The following table gives the maximum shift of a host atom, defect formation energy, gap between filled and empty levels and maximum atomic spin moment of 6 hydrogen interstitials. The values are results of r2SCAN calculations carried out in the unnamed code.

\begin{tabular}{lrrrrrr}
\hline
crystal & crystal structure & defect & max. shift of a host atom (Å) & defect formation energy (eV) & gap between filled and empty levels (eV) & max. spin moment of an atom (μB) \\
\hline
AlN & wurtzite & H interstitial, cell of 49 atoms & 0.039 & 2.98 & 1.698 & 0.5 \\
ThCl4 & I4\_1/amd & H interstitial, cell of 31 atoms & 0.203 & 2.84 & 0.117 & 0.2 \\
Si2N2O & Cmc2\_1 & H interstitial, cell of 41 atoms & 0.070 & 2.44 & 3.738 & 0.7 \\
Y2O3 & R-3c & H interstitial, cell of 31 atoms & 0.104 & 2.36 & 2.036 & 0.4 \\
MnS & R-3m & H interstitial, cell of 29 atoms & 0.206 & 2.02 & 1.414 & 4.3 \\
Tl2HgSiTe4 & I-42m & H interstitial, cell of 33 atoms & 0.948 & 0.88 & 0.050 & 0.2 \\
\hline
\end{tabular}

On the whole, the gap between filled and empty levels is smaller where the maximum shift of a host atom is larger. The H interstitial in Si2N2O and the H interstitial in AlN do not fit the pattern. With 0.070 Å, the H interstitial in Si2N2O has a larger maximum shift of a host atom than the H interstitial in AlN with 0.039 Å, yet the gap between filled and empty levels of the H interstitial in Si2N2O (3.738 eV) is larger than that of the H interstitial in AlN (1.698 eV). The H interstitial in Si2N2O shows the largest gap between filled and empty levels in the table (3.738 eV), the H interstitial in Tl2HgSiTe4 the smallest (0.050 eV).